Calculations with r2SCAN in VASP gave the densities of states near the Fermi level of 8 crystals that contain tellurium, which are listed in the table. Structure relaxation had been done earlier with rev-vdW-DF2. Unlike the other columns, the mean atomic mass came from the formula rather than from the calculations.

```
crystal    structure  DOS within 0.2 eV of the Fermi level (states/eV per atom)  mean atomic mass (u)
HfTaTe4         P2/m                                                      0.481                144.97
HfNbTe4         P2/m                                                      0.539                130.30
ZrTiTe4        P-3m1                                                      0.345                108.25
Cr2SbTe2    P6_3/mmc                                                      0.291                 96.19
V2SbTe2     P6_3/mmc                                                      0.526                 95.77
GaInTeSe2         Cm                                                      0.164                 94.02
TiMoTe2S2      P-6m2                                                      0.651                 77.19
MnTeS          P-6m2                                                      0.403                 71.53
```

No clear relation between the density of states near the Fermi level and the mean atomic mass appeared in this table. TiMoTe2S2 had the highest density of states near the Fermi level, at 0.651 states/eV per atom, and GaInTeSe2 the lowest, at 0.164 states/eV per atom.